The table covers 10 films with (100) faces. Each row gives surface energy, density of states near the Fermi level and maximum atomic spin moment as calculated with PBE, using GPAW.

```
crystal	crystal structure	film	surface energy (J/m²)	DOS within 0.2 eV of the Fermi level (states/eV per atom)	max. spin moment of an atom (μB)
CaTiBePb2(100)	P4/nmm	9.0 Å	0.6	0.43	0.0
Co2MoB4(100)	Immm	4.5 Å	3.1	0.67	0.7
AlCo2Ni(100)	I4/mmm	5.3 Å	2.2	1.33	1.5
TaVO4(100)	Cmmm	6.6 Å	0.8	0.28	1.5
VWO4(100)	Cmmm	13.3 Å	0.8	0.38	1.7
Co4Ir(100)	C2/m	7.3 Å	2.3	1.35	1.9
NbMnGe4(100)	C2/m	16.8 Å	0.9	0.49	2.2
MnP(100)	Pnma	5.2 Å	2.4	0.76	2.6
Mn2Al5(100)	P4/mbm	8.8 Å	1.6	0.55	2.8
FeCoPd(100)	I4mm	7.2 Å	1.9	0.87	3.0
```

The surface energy and the density of states near the Fermi level mostly go together. A higher surface energy usually comes with a higher density of states near the Fermi level. Compare Co2MoB4(100) with AlCo2Ni(100). The surface energy is 3.1 J/m² for Co2MoB4(100) and 2.2 J/m² for AlCo2Ni(100). The density of states near the Fermi level is 0.67 states/eV per atom and 1.33 states/eV per atom. So Co2MoB4(100) has the higher surface energy and yet the lower density of states near the Fermi level.